Calculated minimum direct gap, mean nearest-neighbour distance and surface energy of films that contain tin

Set out below are the minimum direct gap, mean nearest-neighbour distance and surface energy of 8 films that contain tin. Every value was calculated with the unnamed code, using PBEsol.

| crystal | crystal structure | film | minimum direct gap (eV) | mean nearest-neighbour distance (Å) | surface energy (J/m²) |
|---|---|---|---|---|---|
| PtSnTe4(110) | Imma | 5.7 Å | 0.52 | 2.636 | 0.29 |
| SnSe(001) | rock salt | 8.9 Å | 0.20 | 2.876 | 0.30 |
| Sn2S3(010) | Pnma | 7.6 Å | 1.66 | 2.447 | 0.40 |
| ZnSnSbAs(11-20) | R3m | 4.3 Å | 0.98 | 2.517 | 0.46 |
| BeAg2SnSe4(100) | I-4 | 8.8 Å | 0.84 | 2.350 | 0.61 |
| CaSnO3(11-20) | R-3 | 11.0 Å | 2.34 | 2.082 | 1.20 |
| Li2SnN2(11-20) | P-3m1 | 6.5 Å | 0.93 | 2.034 | 1.48 |
| Ca2SnO4(100) | Pbam | 14.3 Å | 1.90 | 2.131 | 1.62 |

The mean nearest-neighbour distance and the surface energy broadly move in opposite directions: where the one is larger, the other is usually lower. Compare SnSe(001) with PtSnTe4(110): the mean nearest-neighbour distance is larger for SnSe(001) (2.876 Å, against 2.636 Å), whereas the surface energy is higher (0.30 J/m², against 0.29 J/m²). No crystal in the table exceeds Ca2SnO4(100) in surface energy (1.62 J/m²), and none falls below PtSnTe4(110) (0.29 J/m²).